Here are 9 crystals of space group Pm-3m that contain boron with their elastic constant C44, Debye temperature and lattice parameter a. Every value comes from a PET-MAD-S 1.6 calculation run in UPET 0.3.1.

| crystal | C44 (GPa) | elastic Debye temperature (K) | a (Å) |
|---|---|---|---|
| Hf4BC3 | 144 | 502.6 | 4.682 |
| Ti4BN3 | 152 | 897.3 | 4.302 |
| BaB6 | 100 | 752.0 | 4.270 |
| KB6 | 74 | 934.4 | 4.213 |
| SrB6 | 78 | 832.0 | 4.186 |
| LaB6 | 72 | 666.6 | 4.172 |
| ScZn3B | 9 | 155.7 | 4.170 |
| CaB6 | 55 | 926.0 | 4.128 |
| YB6 | 53 | 779.7 | 4.069 |

Crystals with a larger lattice parameter a tend to have a higher elastic constant C44 as well, though not in every case. The trend does not hold for Hf4BC3 and Ti4BN3. With 4.682 Å against 4.302 Å, Hf4BC3 is the one whose lattice parameter a is larger, but its elastic constant C44 is lower (144 GPa against 152 GPa). The series CaB6 4.128 Å, SrB6 4.186 Å, BaB6 4.270 Å changes just one element, moving down a group, and the lattice parameter a increases at every step. LaB6 and ScZn3B have nearly the same lattice parameter a, 4.172 Å and 4.170 Å, but clearly different elastic constants C44: 72 GPa against 9 GPa.